Using VASP and PBEsol, the net spin moment per atom, density and volume per atom were calculated for 6 crystals that contain nitrogen, as listed in the table below. The mean atomic mass needs no calculation, since the formula alone fixes it.

| crystal | structure | net moment per atom (μB) | density (g/cm³) | mean atomic mass (u) | volume per atom (Å³) |
|---|---|---|---|---|---|
| TiCrN2 | P3m1 | 0.5 | 5.985 | 31.97 | 8.9 |
| V4CrN5 | I4/m | 0.1 | 6.400 | 32.58 | 8.5 |
| NaCr3N | P-4m2 | 0.0 | 5.074 | 38.60 | 12.6 |
| Nb2VN3 | Immm | 0.1 | 7.796 | 46.46 | 9.9 |
| FeWN2 | P6_3/mmc | 0.0 | 11.953 | 66.92 | 9.3 |
| GdYN2 | P-6m2 | 1.8 | 6.648 | 68.54 | 17.1 |

Looking at the volume per atom, V4CrN5 is at the low end of the table with 8.5 Å³ and GdYN2 at the high end with 17.1 Å³. As a rule, the mean atomic mass and the volume per atom go up together here, though not in every case. FeWN2 does not fit this tendency. Its mean atomic mass is higher than that of NaCr3N (66.92 u against 38.60 u), yet its volume per atom is smaller (9.3 Å³ against 12.6 Å³).